## Point defects in crystals that contain nickel compared by outward shift of the neighbours, defect formation energy and maximum shift of a host atom

The outward shift of the neighbours, defect formation energy and maximum shift of a host atom shown here were calculated for 15 point defects in crystals that contain nickel with UPET 0.3.1 at the PET-OMat-S level.

| crystal | crystal structure | defect | mean outward shift of neighbours (Å) | defect formation energy (eV) | max. shift of a host atom (Å) |
|---|---|---|---|---|---|
| Th2Ni17 | P6_3/mmc | Th vacancy (20-fold site), cell of 37 atoms | 0.0 | 5.792 | 0.0 |
| RbNiCl3 | P6_3/mmc | Rb vacancy, cell of 29 atoms | 0.0 | 3.694 | 0.1 |
| NiMoP2 | P6_3/mmc | Mo-on-P antisite, cell of 32 atoms | 0.2 | 3.347 | 0.3 |
| LaNi2Si | R-3m | La vacancy, cell of 31 atoms | 0.0 | 3.311 | 0.2 |
| Co3NiSi8 | Pmmm | Co vacancy (site 1 of 2), cell of 23 atoms | -0.1 | 2.434 | 0.1 |
| VCoNiSi3 | R3m | V vacancy, cell of 23 atoms | 0.0 | 1.964 | 0.1 |
| NiSbSe | P2_13 | Ni-on-Se antisite, cell of 24 atoms | -0.1 | 1.717 | 0.4 |
| Ni2Cu | CdI2 type | Cu vacancy, cell of 26 atoms | 0.0 | 1.357 | 0.0 |
| Ni3Sn2PCl | R3m | Cl vacancy, cell of 27 atoms | -0.1 | 1.255 | 0.3 |
| AlCoNiCu | I-4m2 | Co-on-Al antisite, cell of 32 atoms | 0.0 | 1.255 | 0.1 |
| FeNiPt2 | P4/mmm | Pt-on-Fe antisite, cell of 32 atoms | 0.0 | 0.711 | 0.1 |
| NiCuSe2 | P3m1 | Ni vacancy (next to 3 Ni and 3 Se), cell of 35 atoms | 0.1 | 0.442 | 0.2 |
| MnNi | CsCl type | Ni-on-Mn antisite, cell of 32 atoms | 0.0 | 0.172 | 0.0 |
| Ni3IrSi2Ge2 | I4mm | Ir-on-Ni antisite (next to 4 Ge and 2 Si), cell of 32 atoms | 0.0 | 0.162 | 0.1 |
| Al4CoNiRu2 | R-3m | Ni-on-Co antisite, cell of 32 atoms | 0.0 | -0.128 | 0.0 |

The highest defect formation energy belongs to the Th vacancy in Th2Ni17 with 5.792 eV, the lowest defect formation energy to the Ni-on-Co antisite in Al4CoNiRu2 with -0.128 eV. Across these crystals, the maximum shift of a host atom varies without a clear dependence on the defect formation energy.

Each defect is neutral. Its energy assumes that atoms are exchanged with the pure elements.